We calculated the formation energy, net spin moment per atom outside the frozen 4f shells and volume per atom of 9 crystals of three elements with PBE in VASP, and the table summarizes the results. The mean atomic mass in the table is not a result of the calculations. It follows directly from the formula.

| crystal | structure | formation energy (eV/atom) | net moment per atom, without frozen 4f (μB) | volume per atom (Å³) | mean atomic mass (u) |
|---|---|---|---|---|---|
| Tm2NiS4 | spinel | -1.697 | 0.0 | 22.2 | 75 |
| Er8Ga3Co | P6_3mc | -0.418 | 0.0 | 24.4 | 134 |
| TmAlCo | Amm2 | -0.407 | 0.1 | 17.0 | 85 |
| HoAlCo | Amm2 | -0.385 | 0.1 | 17.3 | 84 |
| ErCo6Ge6 | P6/mmm | -0.345 | 0.0 | 13.5 | 74 |
| Tm6Co6Sb17 | I-43m | -0.244 | 0.0 | 23.7 | 119 |
| TbFe6Ge4 | P-6m2 | -0.204 | 1.0 | 14.3 | 71 |
| Sm2Co2Ru15 | R-3m | 0.128 | 0.3 | 15.7 | 102 |
| TbMn4Ni | P-62m | 0.215 | 2.3 | 15.8 | 73 |

The formation energy and the net spin moment per atom outside the frozen 4f shells tend to go together in this table: a higher formation energy usually comes with a larger net spin moment per atom outside the frozen 4f shells. Tm6Co6Sb17 and TmAlCo go against this trend. Tm6Co6Sb17 has the higher formation energy of the two (-0.244 eV/atom against -0.407 eV/atom), yet its net spin moment per atom outside the frozen 4f shells (0.0 μB) is smaller than that of TmAlCo (0.1 μB). The formation energy ranges from -1.697 eV/atom for Tm2NiS4 to 0.215 eV/atom for TbMn4Ni.